Computed volume per atom and density for crystals of two elements

Listed below are 9 crystals of two elements together with their volume per atom and density, as calculated with PBEsol using VASP. The column with the mean atomic mass is derived from the formula and not from any calculation.

<table>
<tr><th>crystal</th><th>mean atomic mass (u)</th><th>volume per atom (Å³)</th><th>density (g/cm³)</th></tr>
<tr><td>VCo3 (I4/mmm)</td><td>57</td><td>10.57</td><td>8.943</td></tr>
<tr><td>AgBi (rock salt)</td><td>158</td><td>24.86</td><td>10.583</td></tr>
<tr><td>As2O5 (Cmmm)</td><td>33</td><td>11.01</td><td>4.952</td></tr>
<tr><td>NiRu3 (Pmmm)</td><td>90</td><td>12.68</td><td>11.847</td></tr>
<tr><td>SiC (Cc)</td><td>20</td><td>10.79</td><td>3.084</td></tr>
<tr><td>WMo2 (P-3m1)</td><td>125</td><td>15.88</td><td>13.095</td></tr>
<tr><td>Ga4W (Immm)</td><td>93</td><td>16.83</td><td>9.132</td></tr>
<tr><td>Pt2Ge (I4/mmm)</td><td>154</td><td>16.44</td><td>15.585</td></tr>
<tr><td>Al2Ni (I4/mmm)</td><td>38</td><td>13.14</td><td>4.745</td></tr>
</table>

The table shows a tendency for the mean atomic mass to be higher in crystals whose volume per atom is larger. One counterexample is As2O5, whose volume per atom of 11.01 Å³ is larger than that of VCo3 (10.57 Å³). Its mean atomic mass of 33 u is nevertheless lower than the 57 u found for VCo3. The volume per atom ranges from 10.57 Å³ for VCo3 to 24.86 Å³ for AgBi.